This section reports the band gap and volume per atom of 11 crystals that contain rubidium. The values were calculated with VASP, using PBEsol.

| crystal | band gap (eV) | volume per atom (Å³) |
|---|---|---|
| CsRbSnIBr5 (Imm2) | 0.764 | 35.88 |
| Rb2BrF (P4/mmm) | 4.317 | 33.28 |
| RbAu (CsCl type) | 0.000 | 32.61 |
| Rb2CuCl4 (Cmce) | 0.000 | 27.20 |
| Rb2LiRhCl6 (P-3m1) | 1.651 | 24.87 |
| RbLiSO (P3m1) | 0.761 | 22.19 |
| Rb2NiO2 (I4/mmm) | 0.888 | 22.10 |
| RbKTa2O6 (C2/m) | 3.592 | 16.07 |
| RbW2O6 (Fd-3m) | 0.000 | 15.28 |
| RbLi2CuO2 (I4mm) | 2.389 | 13.64 |
| RbNb4O5F (P4/mmm) | 0.000 | 13.18 |

For the crystals listed here, the volume per atom and the band gap appear to be unrelated. Separating the 6 crystals that contain oxygen from the others gives mean volumes per atom of 17.08 Å³ and 30.77 Å³, respectively.